Using the unnamed code with PBEsol, the density and shortest interatomic distance were calculated for 8 crystals of two elements, and the table below presents them side by side.

```
crystal	density (g/cm³)	shortest distance (Å)
Nb2N (P-31m)	8.38	2.14
BaSi2 (P-3m1)	4.38	2.41
LaCo5 (P6/mmm)	8.70	2.43
V2Ga5 (P4/mbm)	7.22	2.61
InRh (CsCl type)	11.14	2.76
BiPd (NiAs type)	11.84	2.81
ScBi (zinc blende)	5.76	2.88
NaBr (rock salt)	3.28	2.96
```

In this table, the shortest interatomic distance and the density show no clear relation to each other. The density ranges from 3.28 g/cm³ for NaBr up to 11.84 g/cm³ for BiPd, so these two crystals mark the lowest and the highest density in the table. A close similarity in shortest interatomic distance does not guarantee one in density. BaSi2 (2.41 Å) and LaCo5 (2.43 Å) are a case in point, with a density of 4.38 g/cm³ and 8.70 g/cm³.